# Summary of band gap, electron affinity and mean nearest-neighbour distance across films with (0001) faces that contain antimony

The table below gives the band gap, electron affinity and mean nearest-neighbour distance of 7 films with (0001) faces that contain antimony, all calculated with PBEsol in VASP.

```
crystal         crystal structure                    film  band gap (eV)  electron affinity (eV)  mean nearest-neighbour distance (Å)
K3Sb(0001)               P6_3/mmc                   5.3 Å            0.6                    1.76                                3.530
Na3Sb(0001)              P6_3/mmc                  18.9 Å            0.5                    2.31                                3.095
CaMg2Sb2(0001)              P-3m1                  14.9 Å            1.1                    2.80                                2.882
YbMg2Sb2(0001)              P-3m1                  22.2 Å            0.9                    2.90                                2.885
CaCd2Sb2(0001)                  –  8 Å, Cd at the surface            0.7                    3.49                                2.845
Sb(0001)                     R-3m                   3.7 Å            0.9                    4.23                                2.938
CaZn2Sb2(0001)                  –  8 Å, Zn at the surface            0.3                    4.80                                2.813
```

The band gap is largest for CaMg2Sb2(0001), at 1.1 eV, and smallest for CaZn2Sb2(0001), at 0.3 eV. I can't see any clear relation between band gap and electron affinity in this table.